Using the unnamed code with HSE06, we computed the gap between filled and empty levels and maximum atomic spin moment of 15 point defects in crystals that contain oxygen. The results are listed in the table. All crystals had first been relaxed with PBE, and these structures were then used for the calculations.

\begin{tabular}{lrrrr}
\hline
crystal & crystal structure & defect & gap between filled and empty levels (eV) & max. spin moment of an atom (μB) \\
\hline
LaGd3O6 & Pm & As-doped, cell of 30 atoms & 1.39 & 6.9 \\
MnZnO2 & P1 & Zn vacancy (site 1 of 2), cell of 31 atoms & 1.24 & 4.0 \\
SrTiO3 & R3m & Fe-doped, cell of 35 atoms & 0.00 & 3.5 \\
Ba2CoH6O6 & P2\_1/c & H vacancy (site 1 of 3), cell of 29 atoms & 2.99 & 2.6 \\
WO3 & P4/nmm & W vacancy, cell of 31 atoms & 0.00 & 2.2 \\
GaBO3 & R-3c & B vacancy, cell of 39 atoms & 0.86 & 0.8 \\
HfZn2SnO6 & R3 & Hf vacancy, cell of 39 atoms & 0.00 & 0.6 \\
ZnCd3O4 & P-43m & Cu-doped, cell of 32 atoms & 0.00 & 0.6 \\
Ba2NaCu2AgO4 & P-1 & Pd-doped, cell of 30 atoms & 1.61 & 0.6 \\
La2O3 & P-3m1 & P-doped, cell of 30 atoms & 0.00 & 0.5 \\
ZrHfSi2O8 & I-4 & Zr vacancy, cell of 59 atoms & 1.72 & 0.5 \\
TiSi2O6 & C2 & P-doped, cell of 36 atoms & 2.31 & 0.4 \\
Zr2HfTiO8 & Pm & Bi-doped, cell of 48 atoms & 0.68 & 0.2 \\
LaCuO2 & R-3m & Cu vacancy, −1.5\% biaxial strain in the (0001) plane, cell of 27 atoms & 0.00 & 0.2 \\
RbNaH2O2 & Pm & P-doped, +1\% biaxial strain in the (001) plane, cell of 36 atoms & 1.70 & 0.1 \\
\hline
\end{tabular}

Within this set of crystals, maximum atomic spin moment and gap between filled and empty levels showed no clear connection. The maximum atomic spin moment ranged from 0.1 μB for P-doped RbNaH2O2 to 6.9 μB for As-doped LaGd3O6.